Status of the electron affinity and ionisation energy calculations for films with (11-20) faces

Below are the electron affinity and ionisation energy for 16 films with (11-20) faces. I obtained every value from HSE06 calculations run in VASP. I did not relax the structures in this step. They come from an earlier relaxation with PBE.

```
crystal              crystal structure                    film  electron affinity (eV)  ionisation energy (eV)
GeTe(11-20)                        R3m                   4.2 Å                   3.904                     4.9
Cd2AsBr(11-20)                    P3m1                   9.0 Å                   4.017                     5.5
ScAlN2(11-20)                     P3m1                   8.3 Å                   1.827                     4.9
NaCr2AgSe4(11-20)                    –  8 Å, Ag at the surface                   4.810                     5.7
TlSbTe2(11-20)                    R-3m                  11.2 Å                   4.243                     4.6
AlGaPN(11-20)                     P3m1                   7.1 Å                   3.940                     5.9
Ga2In2SbAsN2(11-20)                  –  8 Å, Sb at the surface                   4.262                     5.2
AlAs(11-20)                   wurtzite                   4.0 Å                   3.441                     6.2
ZnBeO2(11-20)                     P3m1                   7.4 Å                   3.020                     7.2
K4ZnP2(11-20)                     R-3m                   5.7 Å                   1.357                     2.3
LiGaSe2(11-20)                       –  8 Å, Se at the surface                   4.118                     6.4
NaCr2HgSe4(11-20)                    –  8 Å, Hg at the surface                   5.093                     5.9
AlBAs2(11-20)                      R3m                   9.3 Å                   4.229                     5.3
GaIn2Sb2As(11-20)                 P3m1                   4.5 Å                   3.559                     5.3
Si2Sn(11-20)                     P-3m1         8.3 Å, H-capped                   3.268                     5.1
Mg2ZnCdO4(11-20)                   R3m                   6.2 Å                   3.726                     6.2
```

As far as these results go, there is no clear link between electron affinity and ionisation energy. The mean electron affinity differs between the two groups, at 4.674 eV for the 3 crystals that contain selenium and 3.446 eV for all others.